**Calculated maximum gap near the Fermi level and maximum atomic spin moment for point defects in crystals that contain oxygen**

This entry records maximum gap near the Fermi level and maximum atomic spin moment for 8 point defects in crystals that contain oxygen. None of the values are measured: each comes from an LDA calculation in GPAW. The crystal structures had been relaxed beforehand with r2SCAN.

```json
[
  {"crystal": "BPO4", "crystal structure": "I-4", "defect": "12.5% Zn", "max. gap near the Fermi level (eV)": 6.35, "max. spin moment of an atom (μB)": 0.127},
  {"crystal": "SiO2", "crystal structure": "I-42d", "defect": "Ga-doped, cell of 48 atoms", "max. gap near the Fermi level (eV)": 6.25, "max. spin moment of an atom (μB)": 0.084},
  {"crystal": "BeO", "crystal structure": "wurtzite", "defect": "far pair of P dopants, cell of 32 atoms", "max. gap near the Fermi level (eV)": 4.04, "max. spin moment of an atom (μB)": 0.000},
  {"crystal": "Li2TaSbO6", "crystal structure": "R3", "defect": "Hf-doped, cell of 40 atoms", "max. gap near the Fermi level (eV)": 3.08, "max. spin moment of an atom (μB)": 0.054},
  {"crystal": "Mg2GeO4", "crystal structure": "spinel", "defect": "B-doped, cell of 56 atoms", "max. gap near the Fermi level (eV)": 3.05, "max. spin moment of an atom (μB)": 0.125},
  {"crystal": "Al2O3", "crystal structure": "R-3c", "defect": "P-doped, cell of 40 atoms", "max. gap near the Fermi level (eV)": 2.89, "max. spin moment of an atom (μB)": 0.282},
  {"crystal": "ZrTiPb2O6", "crystal structure": "Pmm2", "defect": "16.7% F", "max. gap near the Fermi level (eV)": 2.37, "max. spin moment of an atom (μB)": 0.681},
  {"crystal": "TiO2", "crystal structure": "P4_2/mnm", "defect": "Ti vacancy, cell of 23 atoms", "max. gap near the Fermi level (eV)": 1.59, "max. spin moment of an atom (μB)": 0.591}
]
```

The maximum gap near the Fermi level is largest for BPO4 with 12.5% Zn (6.35 eV) and smallest for the Ti vacancy in TiO2 (1.59 eV). Where the maximum atomic spin moment is larger, the maximum gap near the Fermi level is mostly smaller, though not in every case.

It does not hold for BPO4 with 12.5% Zn against Hf-doped Li2TaSbO6: maximum atomic spin moment 0.127 μB against 0.054 μB, but maximum gap near the Fermi level 6.35 eV against 3.08 eV, so the maximum gap near the Fermi level of BPO4 with 12.5% Zn is larger. BPO4 with 12.5% Zn and B-doped Mg2GeO4 have almost the same maximum atomic spin moment (0.127 μB and 0.125 μB), yet their values of maximum gap near the Fermi level differ clearly: 6.35 eV against 3.05 eV.